**Results for films that contain tellurium: surface energy and minimum direct gap**

The table lists the surface energy and minimum direct gap of 13 films that contain tellurium, calculated with PBE in VASP.

```
crystal            crystal structure    film  surface energy (J/m²)  minimum direct gap (eV)
Hg2TeSe(11-20)                  P3m1   9.1 Å                   0.06                    0.731
Ge2SnTeSe2(11-20)               P3m1   4.1 Å                   0.15                    1.185
PbTe(001)                  rock salt  16.4 Å                   0.17                    0.900
HgWTeO6(100)                 P-42_1m   5.3 Å                   0.20                    3.022
MgZn3Te2S2(11-20)               P3m1   4.2 Å                   0.20                    2.756
CdPbTe2(10-10)                  R-3m   6.5 Å                   0.21                    0.624
LiInTe2(11-20)                  P3m1   6.9 Å                   0.21                    1.255
Zn5TeSe4(100)                  I-4m2   4.1 Å                   0.22                    1.957
MgZnTe2(100)                  Pmn2_1   6.7 Å                   0.25                    2.364
KNaTe(001)                      Pnma  18.8 Å                   0.27                    1.810
Al2TeC(11-20)                    R3m  11.0 Å                   0.31                    0.644
HfReTe2S2(110)                  Imm2   5.3 Å                   0.37                    0.504
SrCaTeS(11-20)                   R3m   4.4 Å                   0.49                    2.444
```

We see no clear link between the minimum direct gap and the surface energy among these crystals. At the two ends of the surface energy range are SrCaTeS(11-20), with 0.49 J/m², and Hg2TeSe(11-20), with 0.06 J/m².